The following table gives the mean nearest-neighbour distance, effective electron mass, formation energy and effective hole mass for 8 crystals that contain selenium. Every entry is the result of a PBE+D4 calculation performed with VASP.

```
crystal             mean nearest-neighbour distance (Å)  electron mass (mₑ)  formation energy (eV/atom)  hole mass (mₑ)
Hg3SeS2 (C2)                                      2.438                 0.7                       −0.19            1.72
GaInSe3 (R3m)                                     2.514                 0.1                       −0.51            0.69
Ba4TeSe3 (Pm-3m)                                  3.350                 0.4                       −1.98            0.43
Ga2SeS (P-6m2)                                    2.401                 0.2                       −0.62            0.29
Ga3InSe2S2 (P3m1)                                 2.452                 0.1                       −0.58            0.27
Ga3InSe4 (P3m1)                                   2.509                 0.1                       −0.51            0.18
In2SeS (P-6m2)                                    2.597                 0.1                       −0.53            0.16
Ga3InTe2Se2 (P3m1)                                2.575                 0.1                       −0.38            0.14
```

- Of the crystals in the table, Hg3SeS2 has the largest effective hole mass, 1.72 mₑ, and Ga3InTe2Se2 the smallest, 0.14 mₑ.
- Looking down the table, I see that the crystals with a larger effective electron mass mostly show a larger effective hole mass too.
- Consider Ga2SeS and GaInSe3. The effective electron mass is 0.2 mₑ for Ga2SeS and 0.1 mₑ for GaInSe3, so Ga2SeS has the larger effective electron mass. Its effective hole mass, however, is smaller: 0.29 mₑ, as against 0.69 mₑ.
- I have separated the 5 crystals that contain indium from the rest. Their mean effective hole mass is 0.29 mₑ, against 0.81 mₑ for the others.